Calculated density and bulk modulus for crystals that contain sulfur

For 12 crystals that contain sulfur, density and bulk modulus were computed using PET-OMat-S+D3(BJ) in UPET, and the results are collected below.

```
crystal	structure	density (g/cm³)	bulk modulus (GPa)
As2Te2S	R-3m	5.85	47
WMo3S8	P-6m2	5.75	59
HfGeSn3Se5S5	P3m1	5.54	36
GaIn3Se3S	Cm	5.20	29
Sn3Se2S4	P-1	4.98	37
GeSeS	P3m1	4.80	37
MgCd4TeS4	I-4m2	4.62	54
LuVS4	I4_1/amd	4.35	67
VSn4S10	C2/m	4.35	36
Al4TeSeS2	P3m1	3.26	30
SiS2	CdI2 type	2.84	51
SiS2	Ibam	2.15	18
```

At 5.85 g/cm³, the density of As2Te2S is the highest in the set, while SiS2 (Ibam) sits at the bottom with 2.15 g/cm³. No clear relation between density and bulk modulus shows up in this table.

Not all of these crystals are known to be makeable. The calculations do not tell, and some exist only on paper.